## Maximum atomic spin moment, degree of spin polarisation near the Fermi level and density of states near the Fermi level of crystals that contain cobalt

Using SIESTA with RPBE, we obtained the maximum atomic spin moment, degree of spin polarisation near the Fermi level and density of states near the Fermi level of 11 crystals that contain cobalt, listed in the table below. All crystals entered the calculations in structures previously relaxed with PBEsol.

| crystal | structure | max. spin moment of an atom (μB) | degree of spin polarisation (%) | DOS within 0.2 eV of the Fermi level (states/eV per atom) |
|---|---|---|---|---|
| MnAlFeCo | F-43m | 2.5 | 96 | 1.01 |
| CoNiPd | P3m1 | 1.8 | 73 | 1.19 |
| Fe2CoPd | Pmmm | 2.8 | 71 | 0.98 |
| Co4Rh | I4/m | 1.7 | 67 | 1.15 |
| LaCoCuGe2 | I-4m2 | 0.9 | 42 | 0.73 |
| Fe2Co | Fmmm | 2.5 | 36 | 0.60 |
| Co2RhRu | R-3m | 1.4 | 19 | 1.38 |
| Co2RhIr | R-3m | 1.7 | 17 | 1.40 |
| Co3PtGeS2 | R-3m | 0.8 | 14 | 0.76 |
| CoIr | C2/m | 1.1 | 12 | 1.27 |
| LaCoNiGe2 | I-4m2 | 1.0 | 7 | 0.64 |

The degree of spin polarisation near the Fermi level and the maximum atomic spin moment tend to move together. Where the degree of spin polarisation near the Fermi level is higher, the maximum atomic spin moment is mostly larger too. LaCoCuGe2 and Co2RhIr go against this tendency. LaCoCuGe2 has the higher degree of spin polarisation near the Fermi level (42 % against 17 %), yet its maximum atomic spin moment, 0.9 μB, is smaller than that of Co2RhIr, 1.7 μB.